## Work function and density of states near the Fermi level calculated for films that contain titanium

The table below gives work function and density of states near the Fermi level for 13 films that contain titanium. All values were obtained from r2SCAN+rVV10 calculations carried out in VASP 6.6.1. Relaxation of the crystal structures had been carried out earlier, with r2SCAN.

```
crystal           crystal structure    film  work function (eV)  DOS within 0.2 eV of the Fermi level (states/eV per atom)
Ti3CN2(001)                  I4/mmm   6.4 Å               2.954                                                      0.314
Ti2VN3(110)                  I4/mmm   8.3 Å               3.055                                                      0.490
ZrTiSi3Ge(100)                   C2   6.5 Å               4.197                                                      0.545
TiMoC2(10-10)                  R-3m   5.3 Å               4.238                                                      0.493
TiTa2Si3Ge3(001)                 C2  20.0 Å               4.286                                                      0.465
Ti3Pb(0001)                P6_3/mmc   9.5 Å               4.324                                                      1.429
Ti2Ni2SiGe(010)              P2_1/m   7.3 Å               4.560                                                      0.902
TiFe(110)                 CsCl type  12.4 Å               4.630                                                      0.578
TiAl2CoNi2(010)                Amm2   8.1 Å               4.669                                                      0.720
TiCu2(001)                     Cmcm  10.9 Å               4.688                                                      0.631
TiCoSiGe(100)                Pmn2_1   3.8 Å               4.705                                                      1.050
TiGe2(010)                     Fddd  10.7 Å               4.739                                                      0.462
TiIrSi2(001)                 P2_1/m  18.1 Å               5.040                                                      0.479
```

The values of the work function span a range between Ti3CN2(001), at 2.954 eV, and TiIrSi2(001), at 5.040 eV. The work function does not follow the density of states near the Fermi level in any evident way here. Ti2VN3(110) and TiMoC2(10-10) have nearly the same density of states near the Fermi level, 0.490 states/eV per atom and 0.493 states/eV per atom, but clearly different work functions, 3.055 eV and 4.238 eV.